Crystals of space group C2/m compared by mean nearest-neighbour distance and band gap

For 16 crystals of space group C2/m, the mean nearest-neighbour distance and band gap were calculated with r2SCAN using VASP 6.6.1, and the results are collected below. Whether all of these crystals can be made is not something these calculations show. A few of them exist only on paper.

<table>
<tr><th>crystal</th><th>mean nearest-neighbour distance (Å)</th><th>band gap (eV)</th></tr>
<tr><td>La2LuAlO6</td><td>2.04</td><td>4.3</td></tr>
<tr><td>Ba2CuAg3O4</td><td>2.10</td><td>2.0</td></tr>
<tr><td>Cd8Se5S3</td><td>2.78</td><td>0.2</td></tr>
<tr><td>HfTiN2</td><td>2.15</td><td>0.0</td></tr>
<tr><td>Ti2Nb3N5</td><td>2.14</td><td>0.0</td></tr>
<tr><td>SiGe2Sn3N6</td><td>1.99</td><td>0.0</td></tr>
<tr><td>TiTaNbN3</td><td>2.14</td><td>0.0</td></tr>
<tr><td>Ta3W2C5</td><td>2.17</td><td>0.0</td></tr>
<tr><td>NaCo2AgO4</td><td>2.05</td><td>1.3</td></tr>
<tr><td>Mg2ZnCdSe2S2</td><td>2.61</td><td>1.1</td></tr>
<tr><td>ScZn2Al2InO8</td><td>1.96</td><td>3.3</td></tr>
<tr><td>Ba2LaSbO6</td><td>2.19</td><td>4.7</td></tr>
<tr><td>Ti2W5</td><td>2.71</td><td>0.0</td></tr>
<tr><td>TiRu3O8</td><td>1.94</td><td>0.0</td></tr>
<tr><td>Cd2Pb3Te2Se3</td><td>2.91</td><td>0.5</td></tr>
<tr><td>CoGe</td><td>2.37</td><td>0.0</td></tr>
</table>

The band gap does not follow the mean nearest-neighbour distance in any clear way here. Although the mean nearest-neighbour distance is almost the same for SiGe2Sn3N6 and ScZn2Al2InO8, at 1.99 Å and 1.96 Å, the band gap differs clearly: 0.0 eV against 3.3 eV.